This table collects calculated mean nearest-neighbour distance and formation energy for 16 crystals that contain molybdenum. The calculations used vdW-DF-C09 and were carried out in SIESTA.

| crystal | mean nearest-neighbour distance (Å) | formation energy (eV/atom) |
|---|---|---|
| La2MoO6 (P-31m) | 2.048 | -2.802 |
| CdMoSiO6 (P312) | 1.872 | -2.252 |
| WMoO6 (Pm) | 1.791 | -2.184 |
| VMoO5 (I4mm) | 1.806 | -2.148 |
| MoO3 (Pnma) | 1.779 | -2.059 |
| CdMoSnO6 (P312) | 1.996 | -1.834 |
| NbMo3S8 (Pmm2) | 2.417 | -1.304 |
| TiReMo2S8 (Imm2) | 2.398 | -1.185 |
| WMoTeS3 (P2_1/m) | 2.463 | -0.923 |
| LiMo3Se6 (P-3m1) | 2.575 | -0.543 |
| MoSi2 (I4/mmm) | 2.601 | -0.539 |
| VMoC (P3m1) | 2.048 | -0.396 |
| ZrMoTe8 (P422) | 2.882 | -0.312 |
| Mo2Te3Se (Pmn2_1) | 2.649 | -0.308 |
| VMoSe5 (I4mm) | 2.334 | 0.123 |
| CoMo3 (P4/mmm) | 2.650 | 0.171 |

- In general, a higher formation energy goes with a larger mean nearest-neighbour distance in this table.
- The tendency does not hold for MoO3 and La2MoO6. Although MoO3 has a higher formation energy (-2.059 eV/atom against -2.802 eV/atom), its mean nearest-neighbour distance is smaller (1.779 Å against 2.048 Å).
- VMoSe5 and LiMo3Se6 also run against the tendency. The formation energy of VMoSe5 is higher, at 0.123 eV/atom compared with -0.543 eV/atom, but its mean nearest-neighbour distance, 2.334 Å, is smaller than that of LiMo3Se6 (2.575 Å).
- The largest and smallest values of formation energy are found for CoMo3 (0.171 eV/atom) and La2MoO6 (-2.802 eV/atom) respectively.
- Averaged over the 6 crystals that contain oxygen, the formation energy is -2.213 eV/atom. For the rest of the table the mean is -0.522 eV/atom.